## Table of density of states near the Fermi level and volume per atom for crystals of space group P3m1

The table below lists the density of states near the Fermi level and volume per atom of 8 crystals of space group P3m1, which I calculated with rev-vdW-DF2 in VASP 6.6.1.

| crystal | DOS within 0.2 eV of the Fermi level (states/eV per atom) | volume per atom (Å³) |
|---|---|---|
| TiMoTe2S2 | 0.49 | 22.00 |
| GaInSbCl | 0.28 | 29.95 |
| MgGe2SnTe5 | 0.63 | 28.48 |
| Zn2SnTe2Se | 0.16 | 24.62 |
| AlTlPN | 0.47 | 17.72 |
| ZrGeSnC | 0.63 | 20.33 |
| GaB2PN2 | 0.13 | 9.51 |
| HfMoTe3S | 0.35 | 25.53 |

For these crystals, knowing the density of states near the Fermi level says little about the volume per atom.